# Change in volume per atom and maximum gap near the Fermi level across fluorine-doped crystals that contain oxygen

This brief covers 12 fluorine-doped crystals that contain oxygen. The change in volume per atom and maximum gap near the Fermi level in the table come from my PBEsol calculations in Quantum ESPRESSO 7.5.

```
crystal   crystal structure                                                            defect  change in volume (%)  max. gap near the Fermi level (eV)
Cs3CuO             P6_3/mmc                                         F-doped, cell of 30 atoms                   0.4                                 1.6
GaInO3                  R32                                         F-doped, cell of 40 atoms                   1.8                                 1.4
SrTiO3     cubic perovskite                                         F-doped, cell of 40 atoms                   0.5                                 1.9
GeO2               P4_2/mnm  F-doped, −2% biaxial strain in the (001) plane, cell of 24 atoms                   2.5                                 1.3
Bi2SeO2              I4/mmm                                         F-doped, cell of 25 atoms                   1.0                                 0.5
Bi2SO2               I4/mmm                                         F-doped, cell of 25 atoms                   1.3                                 0.7
BaGeP2O8               C2/m                                         F-doped, cell of 36 atoms                   2.5                                 3.7
HfSO                  P2_13                                         F-doped, cell of 24 atoms                   0.7                                 2.7
SnO2               I4_1/amd                                         F-doped, cell of 30 atoms                   2.4                                 1.1
Au2O3                  Fdd2                                         F-doped, cell of 30 atoms                   0.8                                 0.6
W3MoO12                Amm2                                         F-doped, cell of 32 atoms                  -0.3                                 0.5
Ta2O5                  C2/m                                         F-doped, cell of 28 atoms                  -1.9                                 3.3
```

Across this table, knowing the maximum gap near the Fermi level says little about the change in volume per atom.